With VASP 6.6.1, the surface energy, minimum direct gap and ionisation energy were computed at the PBE level for 9 films that contain nitrogen, which are collected in the following table.

| crystal | crystal structure | film | surface energy (J/m²) | minimum direct gap (eV) | ionisation energy (eV) |
|---|---|---|---|---|---|
| ScAlGaN3(010) | C2/c | 4.6 Å | 1.9 | 0.9 | 4.1 |
| AlInSbN(11-20) | P3m1 | 3.9 Å | 0.1 | 1.4 | 5.1 |
| Al2GaInN4(100) | I-4 | 9.2 Å | 2.4 | 0.6 | 4.8 |
| YScN2(010) | C2/m | 5.0 Å | 2.5 | 0.4 | 3.1 |
| ZnSiN2(010) | Pna2_1 | 9.5 Å | 1.9 | 2.6 | 6.0 |
| GaBPN(11-20) | R3m | 6.4 Å | 1.2 | 1.2 | 5.3 |
| CsLaNF(11-20) | R3m | 7.7 Å | 0.5 | 0.7 | 2.0 |
| Y2ScInN4(100) | I4/mmm | 11.9 Å | 0.9 | 0.3 | 3.5 |
| Y2Sc3N5(010) | Immm | 4.7 Å | 1.0 | 0.6 | 3.1 |

Of all entries, ZnSiN2(010) has the highest ionisation energy, at 6.0 eV, and CsLaNF(11-20) the lowest, at 2.0 eV. In general, a larger minimum direct gap goes with a higher ionisation energy in this table, although the relation does not hold for every pair. Against this tendency, the ionisation energy of CsLaNF(11-20) (2.0 eV) is lower than that of Y2ScInN4(100) (3.5 eV), even though the minimum direct gap of CsLaNF(11-20) (0.7 eV) is larger than that of Y2ScInN4(100) (0.3 eV). Averaged over the 3 crystals that contain yttrium, the ionisation energy is 3.2 eV. For the other crystals the average is 4.5 eV.